Young's modulus, Debye temperature, electron–phonon coupling constant and lattice parameter a for a set of crystals with the half-Heusler structure

This data set holds 11 crystals with the half-Heusler structure with their Young's modulus, Debye temperature, electron–phonon coupling constant and lattice parameter a, all calculated with PBEsol using the unnamed code.

```
crystal  Young's modulus (GPa)  elastic Debye temperature (K)  electron–phonon coupling λ   a (Å)
CoPtSi                     212                         367.32                         0.1  5.4498
PtRhSi                     227                         358.44                         0.2  5.6013
AlCuRh                      19                         131.31                         0.6  5.6199
PdRuGe                     149                         313.76                         0.3  5.7220
CuAgPt                      80                         201.15                         0.1  5.7923
AlCuAg                      27                         156.04                         0.5  5.8311
InCuAg                      42                         167.77                         0.4  6.0665
CuAgSn                      65                         209.75                         0.4  6.0752
InNiSn                     114                         283.09                         0.3  6.1392
InCuSn                      68                         217.19                         0.4  6.3190
InAgAu                       5                          48.34                         0.8  6.3699
```

Averaged over the 3 crystals that contain platinum, the electron–phonon coupling constant was 0.1. For the remaining crystals the mean was 0.5. Where the electron–phonon coupling constant was larger, the Young's modulus was mostly lower. Not every pair followed it. PdRuGe had a larger electron–phonon coupling constant than CuAgPt (0.3 against 0.1), but a Young's modulus of 149 GPa, which was higher than the 80 GPa of CuAgPt.